For 7 crystals of space group P2_13, I calculated minimum direct gaps with HSE06 in VASP 6.6.1, and the table collects them. Before these runs, all structures were relaxed with r2SCAN. Mean atomic masses are taken from the formulas rather than calculated.

```
crystal  minimum direct gap (eV)  mean atomic mass (u)
RuSi                       0.856                    65
WPbO4                      5.710                    76
PtSbAs                     0.820                   131
RhPSe                      2.148                    71
IrSbS                      2.341                   115
IrSbSe                     2.077                   131
IrSbTe                     1.668                   147
```

No clear trend links minimum direct gap to mean atomic mass in this set. In the series IrSbS 2.341 eV, IrSbSe 2.077 eV, IrSbTe 1.668 eV, each step down the group decreases the minimum direct gap. Of all entries, WPbO4 shows the largest minimum direct gap, 5.710 eV, and PtSbAs the smallest, 0.820 eV.